Below are the refractive index, Poisson's ratio, Grüneisen parameter and effective hole mass of 9 crystals of three elements. All values come from PBEsol calculations run in VASP.

```
crystal     structure  long-wavelength refractive index  Poisson's ratio  Grüneisen parameter at 300 K  hole mass (mₑ)
K4ICl3          Pm-3m                              1.58            0.274                           1.9             1.2
ZrCoSb   half-Heusler                              4.27            0.262                           1.6             1.2
ZrCoP    half-Heusler                              4.18            0.291                           1.6             1.2
Li8SeS3         Pm-3m                              2.02            0.190                           1.2             0.7
TiIrSb   half-Heusler                              4.23            0.327                           1.7             0.6
KLuS2            R-3m                              2.27            0.230                           1.3             0.5
Be2TeSe         I-42d                              2.64            0.225                           0.8             0.4
LiGaTe2         I-42d                              2.75            0.316                           0.6             0.3
Al3GaP4         P-43m                              2.98            0.268                           0.5             0.3
```

A larger effective hole mass is, as a rule, accompanied by a larger Grüneisen parameter. The tendency does not hold for ZrCoSb and TiIrSb. Although the effective hole mass of ZrCoSb, 1.2 mₑ, is larger than that of TiIrSb, 0.6 mₑ, its Grüneisen parameter of 1.6 is smaller than the 1.7 of TiIrSb. The Grüneisen parameter is largest for K4ICl3 (1.9) and smallest for Al3GaP4 (0.5).